**Calculated values of volume per atom and formation energy across crystals that contain barium**

Using r2SCAN as implemented in VASP, we computed the volume per atom and formation energy of 14 crystals that contain barium. The table below summarizes these values.

```
crystal     structure  volume per atom (Å³)  formation energy (eV/atom)
Ba3Sr5         I4/mmm                 60.53                      0.0138
Ba3Ca        P6_3/mmc                 59.80                      0.0363
BaCd        CsCl type                 37.84                     -0.3516
BaNbS3       P6_3/mmc                 23.67                     -1.7522
BaC2           I4/mmm                 23.10                     -0.1432
BaGa3Au2        P-3m1                 22.41                     -0.4512
Ba4SnPbO8        Cmmm                 17.12                     -2.4552
BaTiO3           I4/m                 15.27                     -3.2900
BaSrZr2O6       Fm-3m                 14.60                     -3.6216
Ba3HfSn2O9       Cmmm                 14.24                     -2.9292
BaSrHf2O6        Cmcm                 14.04                     -3.7398
BaSrAgSbO6        I-4                 14.04                     -1.9604
Ba3ZrTi2O9       Amm2                 13.77                     -3.5155
BaCaTa2O6      P4/mmm                 13.25                     -3.1072
```

In general, the volume per atom is larger where the formation energy is higher, although the trend is not strict. An exception is BaSrAgSbO6: its formation energy is higher than that of BaTiO3 (-1.9604 eV/atom against -3.2900 eV/atom), yet its volume per atom is smaller (14.04 Å³ against 15.27 Å³). For the 8 crystals that contain oxygen, the mean volume per atom comes to 14.54 Å³, against 37.89 Å³ for all others. The values of the volume per atom span from 13.25 Å³, found for BaCaTa2O6, to 60.53 Å³, found for Ba3Sr5.